## Computed effective hole mass and minimum direct gap for crystals that contain tantalum

The table below lists the effective hole mass and minimum direct gap of 6 crystals that contain tantalum, as calculated with LDA in GPAW. All calculations start from structures that had previously been relaxed with r2SCAN.

```
crystal    structure  hole mass (mₑ)  minimum direct gap (eV)
RbTaN2          R-3m             0.3                     1.64
Li7TaAs4        C2/c             1.0                     1.75
LaTaO4          Cmmm             1.3                     2.66
TaTl3O4        I-43m             1.4                     2.72
TaNb2VO10         Pm             2.2                     1.25
YTaO4           Cmmm             2.3                     2.63
```

Among all entries, the minimum direct gap is largest for TaTl3O4, with 2.72 eV, and smallest for TaNb2VO10, with 1.25 eV. A comparison of minimum direct gap and effective hole mass across the table reveals no clear trend. LaTaO4 and YTaO4 show that a similar minimum direct gap need not imply a similar effective hole mass: their minimum direct gaps are 2.66 eV and 2.63 eV, their effective hole masses 1.3 mₑ and 2.3 mₑ.